## Crystals of space group Pm that contain sulfur: calculated density, longitudinal speed of sound, Debye temperature and Poisson's ratio

The values below are density, longitudinal speed of sound, Debye temperature and Poisson's ratio of 11 crystals of space group Pm that contain sulfur, computed with SevenNet-l3i5 as implemented in SevenNet.

| crystal | density (g/cm³) | longitudinal speed of sound (km/s) | elastic Debye temperature (K) | Poisson's ratio |
|---|---|---|---|---|
| Fe2Te3S | 7.434 | 4.242 | 271.75 | 0.32 |
| Zn2Hg2Se3S | 6.342 | 3.367 | 180.60 | 0.35 |
| Fe2TeS3 | 5.993 | 5.570 | 397.62 | 0.30 |
| In2Ag2S3O | 5.528 | 3.209 | 208.40 | 0.30 |
| ZnCd3Te2SeS | 5.279 | 3.436 | 178.88 | 0.35 |
| La8SeS7O4 | 5.251 | 4.125 | 254.47 | 0.30 |
| Ge3SnTe2S2 | 5.031 | 2.555 | 149.03 | 0.31 |
| Zn2Cd2Se3S | 5.009 | 3.830 | 206.00 | 0.35 |
| SrPbS2O6 | 4.959 | 3.773 | 276.78 | 0.29 |
| Zn4TeSeS2 | 4.723 | 4.236 | 243.78 | 0.34 |
| Zn6Be2TeSeS6 | 4.119 | 5.004 | 312.81 | 0.32 |

Of all entries, Fe2Te3S has the highest density, 7.434 g/cm³, and Zn6Be2TeSeS6 the lowest, 4.119 g/cm³. The Debye temperature does not follow the density in any clear way here.